### Comparing distance to the site's neighbours and change in volume per atom across point defects in crystals that contain niobium

All values in the table are calculated results: the distance to the site's neighbours and change in volume per atom of 10 point defects in crystals that contain niobium, obtained with LDA in Quantum ESPRESSO.

```
crystal     crystal structure                      defect  mean distance to neighbours (Å)  change in volume (%)
Nb3Te                   Pm-3n                      25% Se                             2.86                 -1.92
Nb4CN3                   Cmm2   H-doped, cell of 32 atoms                             2.23                 -0.17
NbP                    I4_1md                      25% Se                             2.56                  2.45
TaNbN2                   Pmm2                       25% C                             2.20                  1.25
NbN                    I4_1md                    5.56% Ge                             2.37                  3.26
TiNbAl2Ru4               R-3m                      25% Zn                             2.62                 -0.19
BaNbO3               P6_3/mmc  Cs-doped, cell of 30 atoms                             2.95                  1.41
TaNb3N4                  Pmm2                    8.33% Sb                             2.36                  1.42
Nb                        bcc                    12.5% Mn                             2.76                 -5.28
Hf2TiNbO8                C2/m                     12.5% F                             2.15                 -0.04
```

Looking at the distance to the site's neighbours, the two ends are Cs-doped BaNbO3 (2.95 Å) and Hf2TiNbO8 with 12.5% F (2.15 Å). We looked for a link between the change in volume per atom and the distance to the site's neighbours, but in this table there is no clear one. We split the table into the 4 crystals that contain nitrogen and the others. The mean distance to the site's neighbours is 2.29 Å for the first group and 2.65 Å for the second. If we only looked at the change in volume per atom, Cs-doped BaNbO3 and TaNb3N4 with 8.33% Sb would seem alike (1.41 % and 1.42 %), but the distance to the site's neighbours separates them clearly (2.95 Å against 2.36 Å).